This report covers 14 point defects in crystals that contain tin. For each of them I calculated the maximum gap near the Fermi level, change in volume per atom and distance to the site's neighbours with PBEsol in VASP, and the table gives the values.

```
crystal,crystal structure,defect,max. gap near the Fermi level (eV),change in volume (%),mean distance to neighbours (Å)
Mg2GeSnN4,Pc,25% Cu,0.766,-1.4,2.057
Si3SnO8,C2,"Ga-doped, cell of 24 atoms",3.224,2.4,1.815
Ba3ZrSn2O9,P4/mmm,"La-doped, cell of 30 atoms",1.509,0.9,2.865
ZnAl4SnO8,C2/m,12.5% N,1.710,-2.2,1.917
Si4GeSnN8,Pm,4.17% S,2.206,1.8,2.262
Si5SnC6,P3m1,5.56% N,0.378,-0.6,1.930
ZnSnO3,R3c,"In-doped, cell of 40 atoms",0.949,2.5,2.101
GeSnO4,Pmn2_1,"Sb-doped, cell of 24 atoms",0.417,1.8,2.037
BaSnO3,cubic perovskite,"K-doped, cell of 35 atoms",0.745,-0.2,2.977
HfGeSn2N4,Cm,25% Sb,1.096,-1.1,2.178
Hf2SiSnO8,I-4m2,"In-doped, cell of 48 atoms",3.027,2.4,2.000
SnSO,P2_13,"Sc-doped, cell of 24 atoms",0.567,-0.8,2.087
HfSnO4,I4_1md,6.25% N,1.020,1.0,2.123
MgZnSnO4,Imma,"Bi-doped, cell of 28 atoms",0.960,2.4,2.223
```

I see no clear relation between maximum gap near the Fermi level and distance to the site's neighbours in this table. The distance to the site's neighbours ranges from 1.815 Å for Ga-doped Si3SnO8 to 2.977 Å for K-doped BaSnO3.